### Calculated volume per atom and formation energy of crystals of space group P1

With PBEsol in VASP, the volume per atom and formation energy were calculated for 16 crystals of space group P1. The table collects the results.

```json
[
  {"crystal": "Al3GaIn6B2Sb12", "volume per atom (Å³)": 29.605, "formation energy (eV/atom)": 0.094},
  {"crystal": "Hg2GeSnAs3P", "volume per atom (Å³)": 25.861, "formation energy (eV/atom)": 0.021},
  {"crystal": "Al3Ga2In6BSb12", "volume per atom (Å³)": 30.646, "formation energy (eV/atom)": 0.007},
  {"crystal": "TaNb2W3", "volume per atom (Å³)": 16.492, "formation energy (eV/atom)": -0.078},
  {"crystal": "Ga2In6Te6SeS", "volume per atom (Å³)": 26.664, "formation energy (eV/atom)": -0.289},
  {"crystal": "AlGa3InBP6", "volume per atom (Å³)": 19.190, "formation energy (eV/atom)": -0.317},
  {"crystal": "Ge2SnPbSe2S2", "volume per atom (Å³)": 23.787, "formation energy (eV/atom)": -0.354},
  {"crystal": "Sn7PbTe4Se2S2", "volume per atom (Å³)": 28.138, "formation energy (eV/atom)": -0.370},
  {"crystal": "Al3In5N8", "volume per atom (Å³)": 13.378, "formation energy (eV/atom)": -0.546},
  {"crystal": "AlGaIn2S6", "volume per atom (Å³)": 23.759, "formation energy (eV/atom)": -0.698},
  {"crystal": "HfSnSe2S2", "volume per atom (Å³)": 21.391, "formation energy (eV/atom)": -0.797},
  {"crystal": "ScAl6GaN8", "volume per atom (Å³)": 11.021, "formation energy (eV/atom)": -1.394},
  {"crystal": "W2MoTeO12", "volume per atom (Å³)": 13.337, "formation energy (eV/atom)": -1.822},
  {"crystal": "CrWMo2O12", "volume per atom (Å³)": 13.291, "formation energy (eV/atom)": -1.940},
  {"crystal": "BPO4", "volume per atom (Å³)": 10.042, "formation energy (eV/atom)": -2.292},
  {"crystal": "Hf2TiNbO8", "volume per atom (Å³)": 10.743, "formation energy (eV/atom)": -3.274}
]
```

At the top end of the volume per atom range stands Al3Ga2In6BSb12 with 30.646 Å³. The bottom end is BPO4 with 10.042 Å³. Across the table, a larger volume per atom is mostly found in crystals whose formation energy is higher. Against this tendency, TaNb2W3 has a higher formation energy than Sn7PbTe4Se2S2 (-0.078 eV/atom against -0.370 eV/atom) but a smaller volume per atom (16.492 Å³ against 28.138 Å³). Of the entries, 4 contain oxygen. Their mean volume per atom is 11.853 Å³, while the remaining crystals average 22.494 Å³.